# Computed maximum atomic spin moment and distance to the site's neighbours of point defects in crystals that contain oxygen

The table lists maximum atomic spin moment and distance to the site's neighbours for 6 point defects in crystals that contain oxygen. All values were calculated with PBEsol in VASP 6.6.1.

```
crystal   crystal structure                      defect  max. spin moment of an atom (μB)  mean distance to neighbours (Å)
MnCrO4               P2_1/m                     6.25% N                               2.8                            1.831
Sc2Si2O7               C2/m  Mn-doped, cell of 33 atoms                               3.6                            2.056
LiIO3                  P6_3                     5.56% N                               0.5                            2.094
MgMoO4                 P2/c                     6.25% P                               0.4                            2.172
SnSiO4               C222_1                     6.25% P                               0.4                            2.244
KBrO4                I4_1/a  Ba-doped, cell of 24 atoms                               0.3                            2.776
```

For the distance to the site's neighbours, MnCrO4 with 6.25% N marks the low end of the table and Ba-doped KBrO4 the high end. Crystals with a larger maximum atomic spin moment mostly have a smaller distance to the site's neighbours. The tendency does not hold for Mn-doped Sc2Si2O7 and MnCrO4 with 6.25% N. Mn-doped Sc2Si2O7 has a larger maximum atomic spin moment (3.6 μB vs. 2.8 μB). Its distance to the site's neighbours is nonetheless larger (2.056 Å vs. 1.831 Å).